We calculated the effective hole mass, volume per atom, effective electron mass and minimum direct gap of 9 crystals of two elements with rVV10, using Quantum ESPRESSO, and collected the results in the table below.

| crystal | structure | hole mass (mₑ) | volume per atom (Å³) | electron mass (mₑ) | minimum direct gap (eV) |
|---|---|---|---|---|---|
| MoS2 | P6_3/mmc | 0.8 | 18.49 | 0.7 | 1.55 |
| BeCl2 | Ibam | 2.7 | 21.46 | 0.6 | 6.36 |
| WS2 | P6_3/mmc | 0.7 | 18.49 | 0.6 | 1.69 |
| Te2C | rutile | 0.4 | 34.74 | 0.5 | 1.20 |
| BN | R3m | 0.9 | 9.05 | 0.5 | 4.70 |
| BN | Fmm2 | 0.9 | 9.14 | 0.5 | 4.53 |
| AlN | rock salt | 0.6 | 8.63 | 0.4 | 5.17 |
| SiSe2 | CdI2 type | 0.4 | 22.30 | 0.3 | 1.02 |
| AlAs | wurtzite | 0.3 | 23.92 | 0.1 | 1.53 |

The minimum direct gap ranged from 1.02 eV for SiSe2 to 6.36 eV for BeCl2. Across the table, the effective hole mass and the minimum direct gap mostly increased together. Against this tendency, the effective hole mass of MoS2 (0.8 mₑ) exceeded that of AlN (0.6 mₑ), while the minimum direct gap of MoS2, at 1.55 eV, was smaller than that of AlN, at 5.17 eV. Grouping the crystals showed a mean minimum direct gap of 4.80 eV for the 3 that contain nitrogen, against 2.23 eV for all others.